### Heat capacity at 300 K, isotopically pure lattice thermal conductivity at 300 K and maximum zone-centre phonon frequency without LO shift across crystals that contain gallium

Here we have 11 crystals that contain gallium. For each one, the heat capacity at 300 K, isotopically pure lattice thermal conductivity at 300 K and maximum zone-centre phonon frequency without LO shift were calculated with PET-OMAD-S in UPET.

| crystal | structure | isobaric heat capacity at 300 K (J/(K·mol of atoms)) | lattice thermal conductivity at 300 K, single isotopes (W/(m K)) | max. phonon at Γ, no LO shift (cm⁻¹) |
|---|---|---|---|---|
| Sc2GaN3 | P-3m1 | 19.64 | 10.3 | 647.21 |
| GaInN2 | R3m | 19.00 | 67.0 | 642.07 |
| GaAlAs2 | P3m1 | 22.78 | 30.5 | 348.26 |
| Al2GaAs3 | I-4m2 | 22.61 | 33.1 | 375.13 |
| AgGaS2 | I-42d | 22.85 | 1.7 | 348.86 |
| Ga2Ru | Fddd | 23.90 | 6.5 | 280.41 |
| Al2GaAs3 | P3m1 | 22.60 | 34.7 | 362.59 |
| GaF3 | R-3c | 20.90 | 8.7 | 635.56 |
| AlGa2P3 | I-4m2 | 21.59 | 43.9 | 437.33 |
| Al2GaN3 | I-4m2 | 16.30 | 115.1 | 758.80 |
| AlGa3P4 | P3m1 | 21.73 | 50.5 | 433.83 |

Put the maximum zone-centre phonon frequency without LO shift next to the heat capacity at 300 K. Where the maximum zone-centre phonon frequency without LO shift is higher, the heat capacity at 300 K is mostly lower. Not every pair follows this. For Sc2GaN3, the maximum zone-centre phonon frequency without LO shift is 647.21 cm⁻¹, above the 642.07 cm⁻¹ of GaInN2. But the heat capacity at 300 K of Sc2GaN3 is 19.64 J/(K·mol of atoms), which is higher than the 19.00 J/(K·mol of atoms) of GaInN2.